Results for crystals that contain indium: band gap and effective electron mass

This table lists the band gap and effective electron mass of 10 crystals that contain indium, as calculated with LDA in SIESTA 5.4.2. All calculations start from structures relaxed with r2SCAN. Unlike the other columns, the mean atomic mass comes directly from the formula.

| crystal | mean atomic mass (u) | band gap (eV) | electron mass (mₑ) |
|---|---|---|---|
| AlIn5As2P4 (P3m1) | 72.9 | 0.353 | 0.04 |
| Y2AlIn3N6 (Cm) | 52.8 | 0.501 | 0.09 |
| Ga5InN6 (P3m1) | 45.6 | 0.804 | 0.13 |
| Sc3In2N5 (Immm) | 43.5 | 0.933 | 0.28 |
| ScGa2In3N6 (C2) | 51.1 | 0.940 | 0.14 |
| ScAl2In3N6 (C2) | 44.0 | 1.708 | 0.20 |
| InAlN2 (Pna2_1) | 42.5 | 1.754 | 0.21 |
| AlGaIn2O6 (Cm) | 42.2 | 1.770 | 0.23 |
| ScInO3 (R32) | 41.6 | 2.798 | 0.34 |
| Sc2GaInO6 (R3) | 37.0 | 3.193 | 0.38 |

The table shows a tendency for a larger effective electron mass to go along with a lower mean atomic mass. Sc3In2N5 and InAlN2 go against this tendency. The effective electron mass of Sc3In2N5 is larger (0.28 mₑ against 0.21 mₑ), but its mean atomic mass is higher (43.5 u against 42.5 u). Of all entries, Sc2GaInO6 has the largest effective electron mass, at 0.38 mₑ, and AlIn5As2P4 the smallest, at 0.04 mₑ.